Calculations with r2SCAN in VASP 6.6.1 provide the band gap and electron affinity of the 7 single layers shown in the table below.

```
crystal      band gap (eV)  electron affinity (eV)
Bi2Sb4TeSe8           0.81                    4.91
ZnI2                  2.46                    3.96
ZrCl2                 0.76                    3.96
ZrBr2                 0.72                    3.82
ZrI2                  0.52                    3.80
Al3GaTe4              1.64                    3.43
HfSnO3                3.96                    1.86
```

No clear relation between the electron affinity and the band gap is evident in this table. The electron affinity is largest for Bi2Sb4TeSe8, at 4.91 eV, and smallest for HfSnO3, at 1.86 eV.